## Crystals of space group P-6m2 that contain iodine: formation energy, band gap and lattice parameter a

For 6 crystals of space group P-6m2 that contain iodine we computed the formation energy, band gap and lattice parameter a at the r2SCAN+rVV10 level in VASP. The results are given in the following table.

```
crystal  formation energy (eV/atom)  band gap (eV)  a (Å)
Ga2IN                        -0.029           0.00   3.27
VMoP2I2                      -0.101           0.00   3.70
Al2IN                        -0.344           0.00   3.20
ScPbPI2                      -0.714           1.03   4.31
LaPbPI2                      -0.750           0.16   4.70
YPbPI2                       -0.754           0.90   4.51
```

Of all the crystals listed, LaPbPI2 has the largest lattice parameter a at 4.70 Å, while Al2IN has the smallest at 3.20 Å. As a rule of thumb for this table, the larger the lattice parameter a, the lower the formation energy, although the trend is not strict. For Ga2IN against Al2IN it works the other way: the larger lattice parameter a belongs to Ga2IN (3.27 Å against 3.20 Å), but the formation energy of Ga2IN is higher (-0.029 eV/atom against -0.344 eV/atom). For the series ScPbPI2 4.31 Å, YPbPI2 4.51 Å, LaPbPI2 4.70 Å, replacing the element with the next one down the group raises the lattice parameter a every time.